Maximum shift of a host atom and defect formation energy of aluminium vacancies

Here are 9 aluminium vacancies. Their maximum shift of a host atom and defect formation energy were calculated with PET-OMat-S in UPET.

```
crystal     crystal structure                                                                               defect  max. shift of a host atom (Å)  defect formation energy (eV)
InAlN2                   P3m1                                           Al vacancy (site 2 of 2), cell of 31 atoms                          0.310                          8.41
Al4Ga2As5P               P3m1                                           Al vacancy (site 4 of 4), cell of 35 atoms                          0.261                          3.64
AlFeCo2               Heusler                                                         Al vacancy, cell of 31 atoms                          0.052                          3.42
Al5B2P7                  Imm2                                           Al vacancy (site 1 of 3), cell of 27 atoms                          0.553                          3.41
Ti4Al11Ni                P4mm                                           Al vacancy (site 7 of 7), cell of 31 atoms                          0.082                          1.68
AlFe                CsCl type                                                         Al vacancy, cell of 31 atoms                          0.251                          1.63
TiAl4Mo                  Amm2    Al vacancy (site 2 of 4), −1% biaxial strain in the (010) plane, cell of 35 atoms                          0.144                          1.30
Al3GaBiAs3                R3m                                 Al vacancy (next to 1 As and 3 Bi), cell of 31 atoms                          0.345                          0.64
Al3Ag                  P4/mmm  Al vacancy (next to 12 Al), −1% biaxial strain in the (001) plane, cell of 31 atoms                          0.058                          0.50
```

In this set, the defect formation energy shows no clear trend with the maximum shift of a host atom. At 8.41 eV, the defect formation energy of the Al vacancy in InAlN2 is the highest here. The defect formation energy of the Al vacancy in Al3Ag, 0.50 eV, is the lowest. The defects are neutral, and their energies are for atoms exchanged with the pure elements.